The table below lists the Young's modulus and volume per atom of 18 crystals of space group Cmcm, calculated at the SevenNet-0 level with SevenNet.

```
crystal    Young's modulus (GPa)  volume per atom (Å³)
FeNi2                     135.39                 11.06
ThRbCuS3                   31.43                 26.72
CoCu2Sn                    88.34                 13.88
Cr2WB3                    243.46                  9.17
BaSO4                      40.98                 17.65
Al2SnO5                   190.50                 11.33
ZrHfAl6                    79.03                 17.33
Li2ZnGe                    46.76                 17.02
GdCN2F                     99.60                 12.49
LaCN2F                     92.44                 13.47
Hf3Pd2Si3                 114.70                 16.76
TiCrB3                    240.59                  8.65
TaCrO4                     91.96                 13.28
TiWB3                     210.24                  9.52
LaY2NbO7                  177.22                 14.02
Y3NbO7                    178.11                 13.48
Sc2SnO5                   149.01                 13.78
Ti2AlO5                   160.40                 11.15
```

The Young's modulus tends to decrease as the volume per atom increases, so that crystals whose volume per atom is larger mostly show a lower Young's modulus. This trend does not hold for every pair, however. Of LaY2NbO7 and GdCN2F, LaY2NbO7 has the larger volume per atom (14.02 Å³ against 12.49 Å³), yet its Young's modulus (177.22 GPa) is higher than that of GdCN2F (99.60 GPa).